Computed minimum direct gap and mean nearest-neighbour distance of selected crystals that contain copper

For 17 crystals that contain copper, the minimum direct gap and mean nearest-neighbour distance were calculated with VASP 6.6.1 at the r2SCAN+rVV10 level and are given in the table.

<table>
<tr><th>crystal</th><th>structure</th><th>minimum direct gap (eV)</th><th>mean nearest-neighbour distance (Å)</th></tr>
<tr><td>CuAgHgSiSe4</td><td>I-4</td><td>0.2</td><td>2.3994</td></tr>
<tr><td>CrCu2Se4</td><td>P-42m</td><td>0.3</td><td>2.2915</td></tr>
<tr><td>Cu7AuO4</td><td>P2/m</td><td>0.6</td><td>1.8549</td></tr>
<tr><td>Cu7AgO4</td><td>P2/m</td><td>0.7</td><td>1.8583</td></tr>
<tr><td>Na2Cu2TeSe</td><td>P4mm</td><td>0.8</td><td>2.7167</td></tr>
<tr><td>Cu2O</td><td>Pn-3m</td><td>0.8</td><td>1.8376</td></tr>
<tr><td>CuBr</td><td>zinc blende</td><td>0.9</td><td>2.4359</td></tr>
<tr><td>CuCl</td><td>zinc blende</td><td>0.9</td><td>2.3082</td></tr>
<tr><td>LiCuO2</td><td>C2/m</td><td>1.0</td><td>1.9005</td></tr>
<tr><td>CuBiO2</td><td>Pma2</td><td>1.2</td><td>1.9731</td></tr>
<tr><td>CuBiO2</td><td>P2_1/m</td><td>1.3</td><td>1.9141</td></tr>
<tr><td>Cu2ClF</td><td>P4/mmm</td><td>1.4</td><td>2.2436</td></tr>
<tr><td>LiCu3O2</td><td>R-3m</td><td>1.5</td><td>1.8162</td></tr>
<tr><td>CuH4C5SN3</td><td>P2_1</td><td>1.5</td><td>1.2300</td></tr>
<tr><td>NaCuBr2</td><td>R-3m</td><td>1.9</td><td>2.7493</td></tr>
<tr><td>NaCuI2</td><td>R-3m</td><td>2.0</td><td>2.9545</td></tr>
<tr><td>NaCuCl2</td><td>R-3m</td><td>2.1</td><td>2.6031</td></tr>
</table>

The minimum direct gap is largest for NaCuCl2 (2.1 eV) and smallest for CuAgHgSiSe4 (0.2 eV). No clear relation between the minimum direct gap and the mean nearest-neighbour distance can be seen in this table. Averaged over the 3 crystals that contain selenium, the minimum direct gap is 0.4 eV, compared with 1.3 eV for the remaining crystals.